## Crystals of three elements: density, mean nearest-neighbour distance, density of states near the Fermi level and minimum optical phonon frequency

Calculations with r2SCAN in GPAW gave the density, mean nearest-neighbour distance, density of states near the Fermi level and minimum optical phonon frequency of 16 crystals of three elements. The table shows the results.

```
crystal,structure,density (g/cm³),mean nearest-neighbour distance (Å),DOS within 0.2 eV of the Fermi level (states/eV per atom),min. optical phonon at Γ (cm⁻¹)
Li2AlAg,F-43m,3.98,2.7215,0.306,177
SrZnSi3,I4mm,4.07,2.6576,0.286,111
Sc3SnC,Pm-3m,4.76,2.4496,0.480,144
TiAl6W,P4/mmm,5.39,2.6870,0.253,137
Li2CdSn,Heusler,5.44,2.8954,0.326,75
LiAlAg2,P4/mmm,6.64,2.7238,0.236,91
Li2CuPb,F-43m,7.21,2.7719,0.256,121
Nb2AlCu,Pmmm,7.26,2.7501,0.578,114
AlFeCo2,Heusler,7.31,2.4560,0.293,255
HfCu2P2,P-3m1,7.97,2.3781,0.106,109
Li2CdIr,F-43m,8.62,2.7113,0.321,137
MnAuSb,half-Heusler,9.30,2.7874,0.256,125
MnPtSb,half-Heusler,10.28,2.6915,0.298,159
HfCrFe2,P4/mmm,10.89,2.4912,0.875,109
NiCuPt,half-Heusler,11.95,2.4284,1.032,134
AlCuPt2,P4/mmm,14.40,2.6499,0.186,96
```

We find no clear link between the density of states near the Fermi level and the minimum optical phonon frequency here. The density of states near the Fermi level of AlFeCo2 (0.293 states/eV per atom) is close to that of MnPtSb (0.298 states/eV per atom). The minimum optical phonon frequency is not. It is 255 cm⁻¹ for AlFeCo2 and 159 cm⁻¹ for MnPtSb.